Computed Fermi velocities for a set of crystals of the CsCl type that contain palladium

We calculate the Fermi velocities of 6 crystals of the CsCl type that contain palladium with PBE, using Elk, and collect the results in the table below. All calculations use geometries relaxed beforehand with PBEsol. The mean atomic mass is not a result of the calculations. It follows directly from the formula.

```
crystal,mean atomic mass (u),mean Fermi velocity (×10⁵ m/s)
FePd,81.13,2.90
CuPd,84.98,3.78
HfPd,142.46,5.69
MnPd,80.68,5.94
BePd,57.72,6.01
MgPd,65.36,7.89
```

MgPd has the highest Fermi velocity in the table, 7.89 ×10⁵ m/s, and FePd has the lowest, 2.90 ×10⁵ m/s. You can see a tendency for the Fermi velocity to be lower where the mean atomic mass is higher. HfPd and FePd go against the tendency. The mean atomic mass of HfPd is higher (142.46 u, compared with 81.13 u), and still its Fermi velocity is higher: 5.69 ×10⁵ m/s compared with 2.90 ×10⁵ m/s. With mean atomic masses of 81.13 u and 80.68 u, FePd and MnPd are close in mean atomic mass, yet their Fermi velocities (2.90 ×10⁵ m/s against 5.94 ×10⁵ m/s) are clearly apart.